We calculated the electron affinity, surface energy and band gap of 20 films that contain sodium with PBEsol in VASP 6.6.1, and the results are listed below.

| crystal | crystal structure | film | electron affinity (eV) | surface energy (J/m²) | band gap (eV) |
|---|---|---|---|---|---|
| NaCoF4(010) | Cmmm | 7.1 Å | 7.228 | 0.2 | 0.27 |
| NaNiO2(100) | C2/m | 5.0 Å | 6.232 | 0.8 | 0.24 |
| Na2CdSnS4(001) | I-42m | 6.6 Å | 5.784 | 0.7 | 0.66 |
| Na3AsS4(001) | I-43m | 7.0 Å | 4.034 | 0.3 | 2.15 |
| NaLiGa2Te4(100) | I-4 | 13.5 Å | 3.827 | 0.3 | 1.51 |
| NaLaTe2(10-10) | R-3m | 7.9 Å | 3.700 | 0.7 | 1.55 |
| NaS(10-10) | P-62m | 11.0 Å | 3.492 | 0.5 | 0.19 |
| Na3LiS4(11-20) | P-6m2 | 6.5 Å | 2.970 | 0.4 | 1.20 |
| Na2MgCl4(100) | Pbam | 17.2 Å | 2.762 | 0.3 | 3.97 |
| NaNbO3(10-11) | R-3 | 8.9 Å | 2.633 | 0.7 | 3.81 |
| Na6BiSb(11-20) | P-6m2 | 5.4 Å | 2.567 | 0.3 | 0.37 |
| NaCl(110) | rock salt | 9.9 Å | 1.893 | 0.4 | 4.31 |
| Na5Br2Cl3(100) | C2/m | 4.5 Å | 1.877 | 0.2 | 4.66 |
| Na2PbO2(010) | P2_12_12_1 | 13.5 Å | 1.851 | 0.7 | 2.15 |
| Na3VO4(100) | I-42m | 5.0 Å | 1.745 | 0.7 | 2.81 |
| NaLiCl2(11-20) | R-3m | 9.4 Å | 1.694 | 0.3 | 4.66 |
| K2Na3Cl5(100) | I4/mmm | 8.4 Å | 1.690 | 0.2 | 4.34 |
| Cs2NaBr3(11-20) | P-3m1 | 9.5 Å | 1.670 | 0.1 | 3.86 |
| NaF(110) | rock salt | 9.8 Å | 1.276 | 0.7 | 4.96 |
| NaLaO2(001) | I4_1/amd | 8.5 Å | 1.216 | 0.5 | 2.11 |

A larger band gap mostly goes with a smaller electron affinity in this table, although the trend is not strict. Not all crystals follow this pattern. The band gap is larger for NaCl(110) (4.31 eV) than for NaLaO2(001) (2.11 eV), whereas the electron affinity of NaCl(110) (1.893 eV) is larger than that of NaLaO2(001) (1.216 eV). If we split the table, the 5 crystals that contain chlorine come to a mean band gap of 4.39 eV, against 1.86 eV for all others. Looking down the band gap column, the largest value belongs to NaF(110) (4.96 eV) and the smallest to NaS(10-10) (0.19 eV). Compare Na3AsS4(001) with NaLaO2(001): the band gap is almost equal, 2.15 eV against 2.11 eV, while the electron affinity is 4.034 eV against 1.216 eV.